Crystals of space group C2: formation energy and mean nearest-neighbour distance

This table collects calculated formation energy and mean nearest-neighbour distance for 12 crystals of space group C2, obtained with r2SCAN as implemented in VASP 6.6.1.

```json
[
  {"crystal": "Ge7Sn5", "formation energy (eV/atom)": 0.178, "mean nearest-neighbour distance (Å)": 2.59},
  {"crystal": "Cu3Au2Sn", "formation energy (eV/atom)": 0.008, "mean nearest-neighbour distance (Å)": 2.65},
  {"crystal": "TaNb2Al2W3", "formation energy (eV/atom)": -0.145, "mean nearest-neighbour distance (Å)": 2.60},
  {"crystal": "AlGa5Sb4As2", "formation energy (eV/atom)": -0.303, "mean nearest-neighbour distance (Å)": 2.54},
  {"crystal": "Hf3Si3As8", "formation energy (eV/atom)": -0.328, "mean nearest-neighbour distance (Å)": 2.45},
  {"crystal": "B5As2P3", "formation energy (eV/atom)": -0.334, "mean nearest-neighbour distance (Å)": 1.98},
  {"crystal": "Hf3Si3P8", "formation energy (eV/atom)": -0.437, "mean nearest-neighbour distance (Å)": 2.34},
  {"crystal": "Zr2Ti2Si5Ge3", "formation energy (eV/atom)": -0.458, "mean nearest-neighbour distance (Å)": 2.62},
  {"crystal": "Hf3Si3N8", "formation energy (eV/atom)": -1.452, "mean nearest-neighbour distance (Å)": 1.79},
  {"crystal": "Rb2GePbO4", "formation energy (eV/atom)": -1.628, "mean nearest-neighbour distance (Å)": 2.12},
  {"crystal": "CdGe2SnO7", "formation energy (eV/atom)": -1.766, "mean nearest-neighbour distance (Å)": 1.82},
  {"crystal": "LuInSi2O7", "formation energy (eV/atom)": -3.026, "mean nearest-neighbour distance (Å)": 1.73}
]
```

Of all entries, Ge7Sn5 has the highest formation energy (0.178 eV/atom) and LuInSi2O7 the lowest (−3.026 eV/atom). On the whole, the formation energy follows the mean nearest-neighbour distance, with a larger mean nearest-neighbour distance usually accompanied by a higher formation energy.

Compared with AlGa5Sb4As2, Zr2Ti2Si5Ge3 has the larger mean nearest-neighbour distance (2.62 Å against 2.54 Å), but its formation energy, −0.458 eV/atom, is lower than the −0.303 eV/atom of AlGa5Sb4As2. Replacing one element by the next heavier member of its group raises the formation energy each time: Hf3Si3N8 −1.452 eV/atom, Hf3Si3P8 −0.437 eV/atom, Hf3Si3As8 −0.328 eV/atom.